Results for crystals of space group Pmm2 that contain nickel: volume per atom, minimum optical phonon frequency and formation energy

For 17 crystals of space group Pmm2 that contain nickel, the table lists volume per atom, minimum optical phonon frequency and formation energy. These are calculated values, obtained with SevenNet-l3i5 in SevenNet 0.13.0. The mean atomic mass isn't a calculated result, of course: it follows directly from the formula.

\begin{tabular}{lrrrr}
\hline
crystal & mean atomic mass (u) & volume per atom (Å³) & min. optical phonon at Γ (cm⁻¹) & formation energy (eV/atom) \\
\hline
MnCoNiPt & 91.9 & 12.68 & 109 & -0.084 \\
NiCu5Sn2 & 76.7 & 14.13 & 73 & -0.043 \\
NiAg2Sn & 98.3 & 17.15 & 56 & 0.019 \\
Al4Co2NiIr & 59.6 & 12.38 & 76 & -0.736 \\
Al4NiCu2Ir & 60.7 & 13.10 & -46 & -0.559 \\
Fe4Co3Ni & 57.4 & 11.14 & 95 & -0.088 \\
TaNbNi6 & 78.3 & 12.36 & 105 & -0.347 \\
MnCoNi3Pd3 & 76.2 & 12.94 & 92 & -0.040 \\
MnFe2Ni7Pd2 & 65.9 & 11.99 & 67 & -0.059 \\
MnCoNi6 & 58.3 & 10.95 & 127 & -0.035 \\
Al4NiAg2Ir & 71.8 & 15.50 & 28 & -0.487 \\
Al4NiPt2Ir & 93.6 & 13.95 & -25 & -0.909 \\
Al4NiRh2Ir & 70.6 & 13.42 & 55 & -0.973 \\
Ni3Ru5Ge4 & 81.0 & 13.45 & -25 & -0.167 \\
ZrNi6Mo & 67.4 & 12.48 & 97 & -0.282 \\
Fe2Ni2Pd3Pt & 92.9 & 13.65 & 76 & -0.100 \\
NiRu11 & 97.5 & 13.79 & 60 & 0.042 \\
\hline
\end{tabular}

MnCoNi6 has the highest minimum optical phonon frequency in the table, at 127 cm⁻¹, and Al4NiCu2Ir the lowest, at -46 cm⁻¹. If you compare two crystals, the one with the larger volume per atom usually has the lower minimum optical phonon frequency.

There are exceptions, such as NiCu5Sn2 compared with Al4NiCu2Ir. The volume per atom is larger for NiCu5Sn2, at 14.13 Å³ rather than 13.10 Å³, and yet the minimum optical phonon frequency is higher, at 73 cm⁻¹ rather than -46 cm⁻¹. Averaged over the 5 crystals that contain iridium, the minimum optical phonon frequency is 18 cm⁻¹. For the others it is 78 cm⁻¹. Compare Ni3Ru5Ge4 and Fe2Ni2Pd3Pt: nearly equal in volume per atom (13.45 Å³, 13.65 Å³), yet clearly apart in minimum optical phonon frequency (-25 cm⁻¹, 76 cm⁻¹).

If you spot a minus sign among the phonon frequencies, that mode is imaginary, and it shows the structure is unstable in the form we've modelled. The calculations don't establish that all of these crystals can be made. Some are purely hypothetical.